The table below covers 21 germanium interstitials. Its columns give the defect formation energy and maximum shift of a host atom. None of these values was measured. They come from PBEsol calculations in GPAW 26.7.0.

```
crystal      crystal structure                                                                       defect  defect formation energy (eV)  max. shift of a host atom (Å)
TiPtGe                   I-4m2   Ge interstitial, +0.8% biaxial strain in the (001) plane, cell of 25 atoms                           2.0                          2.274
GeC                      P-6m2                                            Ge interstitial, cell of 37 atoms                           6.8                          2.111
Si4GeC3                  P-43m                                            Ge interstitial, cell of 33 atoms                           2.9                          1.746
Si3Ge5                     R3m                                            Ge interstitial, cell of 33 atoms                           3.0                          1.513
SiGe                      Pmna     Ge interstitial, −3% biaxial strain in the (001) plane, cell of 33 atoms                           3.2                          1.481
Si3Ge                       R3                                            Ge interstitial, cell of 25 atoms                           2.6                          1.480
Si3Ge7                     R3m                                            Ge interstitial, cell of 31 atoms                           3.0                          1.471
Si4Ge3C                   Amm2                                            Ge interstitial, cell of 33 atoms                           0.1                          1.137
Si14GePb                 P-42m                                            Ge interstitial, cell of 33 atoms                           2.2                          1.131
GeTe                       R3m  Ge interstitial, −1.6% biaxial strain in the (0001) plane, cell of 33 atoms                           2.5                          0.698
Ba3Ge4                    Cmmm                                            Ge interstitial, cell of 29 atoms                           1.7                          0.518
Ge3TeSeS                    Cm                                            Ge interstitial, cell of 25 atoms                           2.2                          0.505
Ge2BiSb3Te8                 Pm                                            Ge interstitial, cell of 29 atoms                           1.1                          0.503
Ge3SnTe4                    Cm                                            Ge interstitial, cell of 25 atoms                           2.0                          0.496
SiGe3                      R3m                                            Ge interstitial, cell of 29 atoms                           3.3                          0.291
Si5GeN8                     Pm                                            Ge interstitial, cell of 29 atoms                           5.2                          0.240
Si13Ge                      Cm                                            Ge interstitial, cell of 29 atoms                           3.3                          0.189
SiGe5                     Imm2     Ge interstitial, +1% biaxial strain in the (001) plane, cell of 31 atoms                           3.2                          0.183
Si14GeSn                 P-42m                                            Ge interstitial, cell of 33 atoms                           2.9                          0.175
Si11Ge5                     Pm                                            Ge interstitial, cell of 33 atoms                           3.1                          0.148
Ge                    P6_3/mmc  Ge interstitial, +1.5% biaxial strain in the (0001) plane, cell of 37 atoms                           2.1                          0.104
```

Sort the crystals by the defect formation energy, and the maximum shift of a host atom shows no clear pattern. The highest defect formation energy belongs to the Ge interstitial in GeC (6.8 eV). The lowest defect formation energy belongs to the Ge interstitial in Si4Ge3C (0.1 eV).

We treat the defects as neutral. Atoms added or removed are exchanged with the pure elements, and the energies are given on that basis.